Density and longitudinal speed of sound for a set of crystals of three elements

Each row is one of 9 crystals of three elements. The columns give the density and longitudinal speed of sound. These are calculated values, obtained with PET-OMat-S+D3(BJ) in UPET.

```
crystal   structure  density (g/cm³)  longitudinal speed of sound (km/s)
Cd4Te3Se      P-43m              5.7                               3.207
Ga5InSb6       P3m1              5.5                               3.839
In2AsP         P3m1              5.2                               4.276
In3AsP2        Pmm2              5.0                               4.434
Sr6GeO8       Fm-3m              4.8                               5.908
BeWO4         F-43m              3.5                               5.940
FeSeS          P2/m              6.3                               6.889
CuSi2P3        Imm2              3.4                               7.143
Ti3Si3N8        P-6              3.3                               8.630
```

Sorting by density roughly reverses the order by longitudinal speed of sound. Crystals with a higher density mostly have a lower longitudinal speed of sound. Compare FeSeS and In2AsP. FeSeS has the higher density, 6.3 g/cm³ against 5.2 g/cm³. But its longitudinal speed of sound is higher, 6.889 km/s against 4.276 km/s.